## Computed values for crystals that contain vanadium: volumes per atom

The following table gives calculated values for 16 crystals that contain vanadium: the volumes per atom, obtained with r2SCAN in GPAW. Note on the mass column: these values follow from the formulas and are not calculated results.

| crystal | volume per atom (Å³) | mean atomic mass (u) |
|---|---|---|
| V3Sb2 (R-3m) | 17.9 | 79.27 |
| VFeSb (half-Heusler) | 15.9 | 76.18 |
| VPdGe (P4/nmm) | 14.9 | 76.66 |
| TiVRu2 (Heusler) | 13.9 | 75.24 |
| VP (P6_3/mmc) | 13.8 | 40.96 |
| Ti2VWSi8 (C222) | 13.5 | 46.27 |
| TaNb2VO10 (Pm) | 13.5 | 41.26 |
| HfTa2NbV2C4 (Pc) | 12.3 | 78.32 |
| TaNb4VC2N4 (Cm) | 10.7 | 56.96 |
| TaNbVC3 (P3m1) | 10.5 | 60.14 |
| TaNb3VN5 (Cm) | 10.4 | 58.06 |
| HfVO4 (P-4m2) | 10.2 | 48.90 |
| NbV2N3 (P-6) | 10.1 | 39.47 |
| ZrV5CN5 (P3m1) | 9.2 | 35.66 |
| V2WN3 (P-62c) | 9.1 | 54.62 |
| V3B4 (Immm) | 8.5 | 28.01 |

The largest volume per atom belongs to V3Sb2, at 17.9 Å³. The smallest volume per atom belongs to V3B4, at 8.5 Å³. Crystals with a larger volume per atom tend to have a higher mean atomic mass as well, though not without exception. An exception can be seen in VP and TaNb3VN5. With a volume per atom of 13.8 Å³ against 10.4 Å³, VP has the larger volume per atom, and still its mean atomic mass is lower: 40.96 u against 58.06 u for TaNb3VN5. TiVRu2 and VP have nearly the same volume per atom (13.9 Å³ and 13.8 Å³), but clearly different values of mean atomic mass: 75.24 u and 40.96 u. Among the crystals, 5 contain nitrogen. Their mean volume per atom is 9.9 Å³, while the other crystals have a mean of 13.2 Å³.